Computed density and formation energy in crystals of two elements

In this table you will find 14 crystals of two elements. I computed their density and formation energy with SCAN, running VASP.

| crystal | structure | density (g/cm³) | formation energy (eV/atom) |
|---|---|---|---|
| Si3P4 | P-43m | 2.656 | -0.140 |
| HfCu | WC type | 11.948 | 0.177 |
| TaP | WC type | 11.312 | -0.935 |
| Cs2O | Pnma | 5.131 | -1.107 |
| SnSb | CsCl type | 7.433 | 0.213 |
| LiNb | CsCl type | 5.440 | 0.630 |
| GeC3 | P-4m2 | 5.213 | 0.853 |
| Al3Cu2 | P-3m1 | 4.840 | -0.265 |
| SrCa3 | Cu3Au type | 1.892 | 0.015 |
| GeS | rock salt | 4.430 | -0.210 |
| SiC3 | P-4m2 | 3.349 | 0.399 |
| TiW4 | R-3m | 16.868 | -0.108 |
| Si5C7 | P1 | 3.374 | 0.744 |
| HfO2 | Pca2_1 | 10.713 | -3.904 |

I find the highest density for TiW4, at 16.868 g/cm³, and the lowest for SrCa3, at 1.892 g/cm³. Knowing the density of a crystal in this table tells us little about its formation energy. If I average the density over the 3 crystals that contain silicon, I get 3.126 g/cm³. For the rest the mean is 7.747 g/cm³.